Results for films that contain nitrogen: ionisation energy, band gap and electron affinity

Using VASP at the HSE06 level, we obtain the ionisation energy, band gap and electron affinity of 7 films that contain nitrogen, listed in the table. The structures come from a prior relaxation with PBEsol.

\begin{tabular}{lrrrrr}
\hline
crystal & crystal structure & film & ionisation energy (eV) & band gap (eV) & electron affinity (eV) \\
\hline
Ga2PN(110) & – & 8 Å, N at the surface & 5.488 & 0.8 & 4.73 \\
ZnGeN2(010) & Pna2\_1 & 16.0 Å & 6.848 & 3.0 & 3.90 \\
Ga5Sb3AsN(100) & – & 8 Å, N at the surface & 5.110 & 1.4 & 3.73 \\
AlGaPN(11-20) & P3m1 & 6.9 Å & 5.691 & 2.4 & 3.30 \\
AlBN2(11-20) & P3m1 & 4.3 Å & 5.731 & 3.1 & 2.61 \\
BN(11-20) & wurtzite & 7.6 Å & 7.524 & 5.4 & 2.10 \\
Li3Mg4CuN4(101) & – & 12 Å, Cu at the surface & 4.233 & 2.3 & 1.98 \\
\hline
\end{tabular}

Among the crystals, BN(11-20) reaches the highest ionisation energy with 7.524 eV, while Li3Mg4CuN4(101) shows the lowest ionisation energy with 4.233 eV. The table shows a tendency for the band gap to increase with the ionisation energy. Ga2PN(110) departs from this tendency. Its ionisation energy is higher than that of Li3Mg4CuN4(101) (5.488 eV against 4.233 eV), but its band gap is smaller (0.8 eV against 2.3 eV).